**Calculated mean nearest-neighbour distance and band gap for sheets that contain calcium**

Using the unnamed code with r2SCAN, we calculated the mean nearest-neighbour distance and band gap of 6 sheets that contain calcium. The table summarises these values.

| crystal | mean nearest-neighbour distance (Å) | band gap (eV) |
|---|---|---|
| BaCaBi2S4F2 | 2.5229 | 1.15 |
| CaBiS2F | 2.5034 | 1.04 |
| BaCa3Bi4S8F4 | 2.5061 | 0.92 |
| Ba3CaBi4S8F4 | 2.5410 | 0.80 |
| Ca2CuBr2O2 | 2.3862 | 0.00 |
| CaGeSe3 | 2.7165 | 0.00 |

If we separate out the 3 crystals that contain barium, their band gap averages 0.96 eV. For the rest, the average is 0.35 eV. For this set of crystals, the band gap and the mean nearest-neighbour distance vary without any clear link between them.